Crystals that contain niobium: minimum direct gaps

The table lists the minimum direct gaps of 8 crystals that contain niobium, calculated with LDA in FLEUR MaX-R8.1. Before these calculations, all structures had been relaxed with PBE+D3(BJ). The column for mean atomic mass is taken from the formula of each crystal rather than calculated.

| crystal | mean atomic mass (u) | minimum direct gap (eV) |
|---|---|---|
| NbBiI8 (C2/m) | 131.71 | 0.4 |
| NbBiBr8 (C2/m) | 94.11 | 0.4 |
| ScNbP2I2 (Pm) | 75.60 | 0.7 |
| ScNbP2Br2 (Pm) | 59.94 | 0.8 |
| NbSbC2 (R3m) | 59.67 | 1.2 |
| Nb2O5 (C2/c) | 37.97 | 2.7 |
| Nb2O5 (C2/m) | 37.97 | 2.8 |
| NbF5 (I4/m) | 31.32 | 4.4 |

Crystals with a higher mean atomic mass mostly have a smaller minimum direct gap.